We calculated Fermi velocities for 9 crystals of four elements with PBEsol+D3(BJ), running GPAW. The values follow. The structures used here had been relaxed with PBE+D3(BJ). The mean atomic mass column follows directly from each formula.

```json
[
  {"crystal": "GaCuAsCl (R3m)", "mean atomic mass (u)": 61, "mean Fermi velocity (×10⁵ m/s)": 3.982},
  {"crystal": "InCuAsCl (R3m)", "mean atomic mass (u)": 72, "mean Fermi velocity (×10⁵ m/s)": 4.036},
  {"crystal": "CuBiNF (P3m1)", "mean atomic mass (u)": 76, "mean Fermi velocity (×10⁵ m/s)": 4.059},
  {"crystal": "AuAsPF (P3m1)", "mean atomic mass (u)": 80, "mean Fermi velocity (×10⁵ m/s)": 3.693},
  {"crystal": "AgBiNF (P3m1)", "mean atomic mass (u)": 87, "mean Fermi velocity (×10⁵ m/s)": 4.828},
  {"crystal": "InBiNF (P3m1)", "mean atomic mass (u)": 89, "mean Fermi velocity (×10⁵ m/s)": 10.508},
  {"crystal": "AuSbPF (P3m1)", "mean atomic mass (u)": 92, "mean Fermi velocity (×10⁵ m/s)": 4.966},
  {"crystal": "AuBiNF (P3m1)", "mean atomic mass (u)": 110, "mean Fermi velocity (×10⁵ m/s)": 5.605},
  {"crystal": "AuBiPF (P3m1)", "mean atomic mass (u)": 114, "mean Fermi velocity (×10⁵ m/s)": 5.347}
]
```

At the ends of the Fermi velocity range stand AuAsPF, with 3.693 ×10⁵ m/s, and InBiNF, with 10.508 ×10⁵ m/s. A higher mean atomic mass tends to go with a higher Fermi velocity, though not without exceptions. The tendency fails for AuAsPF and InCuAsCl: mean atomic mass 80 u against 72 u, Fermi velocity 3.693 ×10⁵ m/s against 4.036 ×10⁵ m/s. The crystal with the higher mean atomic mass, AuAsPF, has the lower Fermi velocity. Split by whether they contain arsenic, the crystals give mean Fermi velocities of 3.904 ×10⁵ m/s for the 3 that do and 5.886 ×10⁵ m/s for the others.